# Crystals that contain nitrogen and their calculated formation energy, density and mean nearest-neighbour distance

We calculated the formation energy, density and mean nearest-neighbour distance of 10 crystals that contain nitrogen with PET-OMat-S, using UPET 0.3.1, and the results are collected in the following table.

| crystal | structure | formation energy (eV/atom) | density (g/cm³) | mean nearest-neighbour distance (Å) |
|---|---|---|---|---|
| InAlN2 | C2 | -0.49 | 5.6 | 1.9576 |
| YScAlN3 | I4mm | -1.44 | 4.7 | 2.0685 |
| Sc2GaBN4 | Pm | -1.05 | 4.4 | 1.8025 |
| Ti3Si3N8 | Pm | -1.17 | 3.3 | 1.7919 |
| Mn9Cu3C2N | P-3m1 | -0.04 | 7.1 | 2.0765 |
| Ga3InSbN3 | Pmm2 | -0.11 | 6.3 | 2.1346 |
| AlIn3N4 | R-3m | -0.02 | 7.5 | 2.2576 |
| Al2GaBN4 | Ama2 | -1.00 | 4.1 | 1.7348 |
| Co8SiN | P-42m | 0.30 | 7.2 | 2.0250 |
| Zn2SiGeN4 | P2_1 | -0.54 | 5.4 | 1.8567 |

Among the crystals considered, Co8SiN has the highest formation energy (0.30 eV/atom) and YScAlN3 the lowest (-1.44 eV/atom). For most of the crystals, a higher density goes together with a higher formation energy. One departure from the trend involves YScAlN3 and Al2GaBN4: YScAlN3 has the higher density of the two (4.7 g/cm³ versus 4.1 g/cm³) but the lower formation energy (-1.44 eV/atom versus -1.00 eV/atom).